**Band gaps for a set of crystals of space group Cmcm**

The table lists the band gaps of 12 crystals of space group Cmcm, calculated with AM05 in Quantum ESPRESSO 7.5. Prior to these calculations, all structures were relaxed with PBEsol. Of the quantities in the table, the mean atomic mass alone is fixed by the formula and is not a calculated result. Band gaps calculated with AM05 are usually smaller than measured ones.

| crystal | mean atomic mass (u) | band gap (eV) |
|---|---|---|
| CsSi | 80.5 | 0.0 |
| K2AuP | 76.5 | 0.9 |
| TaInO4 | 60.0 | 3.1 |
| CoHSe2 | 54.5 | 0.0 |
| K2AgP | 54.3 | 1.2 |
| FeHSe2 | 53.7 | 0.0 |
| SrNbO3 | 45.7 | 0.0 |
| VInO4 | 38.3 | 3.2 |
| MgCdHF3 | 32.5 | 4.2 |
| CaSO4 | 22.7 | 6.2 |
| NaBF4 | 18.3 | 8.2 |
| NaBH4 | 6.3 | 6.5 |

Band gap and mean atomic mass are negatively correlated in this set: crystals whose band gap is larger mostly have a lower mean atomic mass. One exception concerns TaInO4 and SrNbO3. The band gap is larger for TaInO4 (3.1 eV) than for SrNbO3 (0.0 eV), whereas the mean atomic mass is higher for TaInO4 (60.0 u) than for SrNbO3 (45.7 u).